**Point defects in crystals that contain oxygen: maximum gap near the Fermi level and maximum atomic spin moment**

For 9 point defects in crystals that contain oxygen, the maximum gap near the Fermi level and maximum atomic spin moment listed here were obtained from calculations with PBE+rVV10L, carried out in VASP. These calculations start from structures that had been relaxed with PBEsol.

```
crystal,crystal structure,defect,max. gap near the Fermi level (eV),max. spin moment of an atom (μB)
ZrSi3O8,P3,"Si vacancy (site 3 of 3), cell of 35 atoms",3.2,0.5
MgGaInO4,R3m,25% N,0.6,0.6
SiGeN2O,P2_1,8.33% S,1.9,0.3
Na2Mn3O7,P-1,"H-doped, cell of 24 atoms",0.5,3.3
KClO3,P2_1/m,"Cl vacancy, cell of 39 atoms",2.6,0.3
TiZnO3,R3c,12.5% Al,2.9,0.2
LaYO3,P3m1,"Cd-doped, cell of 30 atoms",3.7,0.1
ZrHfSi2O8,I-4m2,"Si vacancy (site 2 of 2), cell of 35 atoms",3.8,0.7
KCuO,I4/mmm,"Cu interstitial, cell of 37 atoms",0.6,0.2
```

No clear relation between the maximum gap near the Fermi level and the maximum atomic spin moment can be discerned in this table. The maximum gap near the Fermi level ranges from 0.5 eV for H-doped Na2Mn3O7 to 3.8 eV for the Si vacancy in ZrHfSi2O8.